For this table we took 13 crystals of space group F-43m and ran PBE calculations in GPAW to get their transverse speed of sound, elastic constant C44 and density.

| crystal | transverse speed of sound (km/s) | C44 (GPa) | density (g/cm³) |
|---|---|---|---|
| TaMnAlCo | 3.5 | 126.2 | 10.2 |
| Hf5SiN8 | 3.3 | 109.9 | 9.7 |
| TaMnAlRh | 3.3 | 115.1 | 10.7 |
| TiSiO4 | 3.7 | 33.8 | 1.8 |
| CsKSnCl6 | 1.2 | 4.3 | 2.9 |
| LuZnAlPd | 1.6 | 27.9 | 8.8 |
| MgZnIn4O8 | 3.1 | 70.2 | 6.1 |
| Zr5SiN8 | 3.7 | 62.8 | 5.5 |
| MgZnAl4O8 | 5.0 | 136.2 | 3.9 |
| SnSiO4 | 2.9 | 34.9 | 2.6 |
| CsRbGeF6 | 1.4 | 7.9 | 3.7 |
| ZrSiO4 | 3.1 | 26.2 | 2.1 |
| K2InTl | 1.1 | 6.6 | 4.9 |

As a tendency rather than a strict rule, the crystals with the higher elastic constants C44 also had the higher transverse speeds of sound. One exception was Hf5SiN8 against TiSiO4. Hf5SiN8 had the higher elastic constant C44 (109.9 GPa against 33.8 GPa), yet its transverse speed of sound was lower, 3.3 km/s against 3.7 km/s. TaMnAlRh and Zr5SiN8 broke the pattern too: TaMnAlRh had the higher elastic constant C44, 115.1 GPa against 62.8 GPa, yet its transverse speed of sound was lower, 3.3 km/s against 3.7 km/s.